Computed volume per atom and band gap of crystals that contain oxygen

What you see in the table are the volume per atom and band gap of 14 crystals that contain oxygen, calculated with PW91+U using VASP 6.6.1.

| crystal | structure | volume per atom (Å³) | band gap (eV) |
|---|---|---|---|
| LaTiSeO2 | P4/mmm | 16.9 | 0.0 |
| Ta2Hg2O7 | Fd-3m | 13.6 | 0.5 |
| LaTiSO2 | P4/mmm | 15.7 | 0.0 |
| BaMoO3 | cubic perovskite | 13.5 | 0.0 |
| CaCuO2 | P4/mmm | 11.9 | 0.0 |
| LaTiTeO2 | P4/mmm | 19.4 | 0.0 |
| TiSiO4 | Cmmm | 9.5 | 1.5 |
| ZnCdSn2O6 | R3 | 12.4 | 1.3 |
| BaTiO3 | cubic perovskite | 13.3 | 2.0 |
| SrZnSn2O6 | R3 | 13.1 | 1.7 |
| SiGeO4 | Cmmm | 8.9 | 2.7 |
| CaCdO2 | P4/mmm | 14.9 | 0.0 |
| MgZnSn2O6 | R3 | 11.6 | 2.2 |
| SnSiO4 | Cmmm | 10.2 | 1.8 |

As a rough pattern, crystals with a larger band gap tend to have a smaller volume per atom, though not every pair follows it. Ta2Hg2O7 and CaCuO2 go against the trend. Ta2Hg2O7 has the larger band gap of the two (0.5 eV versus 0.0 eV), but its volume per atom of 13.6 Å³ is larger than the 11.9 Å³ we get for CaCuO2. A quick split helps here: the 3 crystals that contain silicon come to 2.0 eV in mean band gap, the others to 0.7 eV.